### Results for crystals of space group P4mm that contain oxygen (lattice parameter a, density of states near the Fermi level and density)

I calculated the lattice parameter a, density of states near the Fermi level and density of 15 crystals of space group P4mm that contain oxygen with PBE, using the unnamed plane-wave code, and the values are collected in the table below.

| crystal | a (Å) | DOS within 0.2 eV of the Fermi level (states/eV per atom) | density (g/cm³) |
|---|---|---|---|
| Hf2Ge2TeO | 3.5308 | 0.15 | 9.61 |
| Ge2Sn2TeO | 3.6239 | 0.56 | 6.32 |
| NiBiSO2 | 3.7936 | 0.63 | 7.11 |
| MnBiSO2 | 3.8028 | 0.13 | 6.64 |
| YbTiWO6 | 3.8420 | 0.74 | 7.04 |
| Cd2CuSnO4 | 3.9054 | 0.15 | 6.58 |
| YbWSnO6 | 3.9114 | 0.68 | 7.62 |
| YbZrWO6 | 3.9189 | 0.66 | 7.16 |
| Ti2HgO2 | 3.9221 | 0.81 | 6.13 |
| RhBiSO2 | 3.9761 | 0.48 | 7.58 |
| SrRu2PbO6 | 3.9795 | 0.53 | 7.84 |
| InCuO2 | 3.9998 | 0.38 | 6.57 |
| CuBiO2 | 4.0720 | 0.20 | 8.35 |
| Sr2NbPbO6 | 4.0903 | 0.18 | 5.91 |
| ReMoO6 | 5.3460 | 0.18 | 5.71 |

As far as I can tell, knowing the density of states near the Fermi level of a crystal in this set tells you little about its lattice parameter a. Ti2HgO2 comes out on top in density of states near the Fermi level at 0.81 states/eV per atom, while MnBiSO2 sits at the bottom with 0.13 states/eV per atom. I averaged the density of states near the Fermi level separately: 0.69 states/eV per atom for the 3 crystals that contain ytterbium, and 0.36 states/eV per atom for the rest.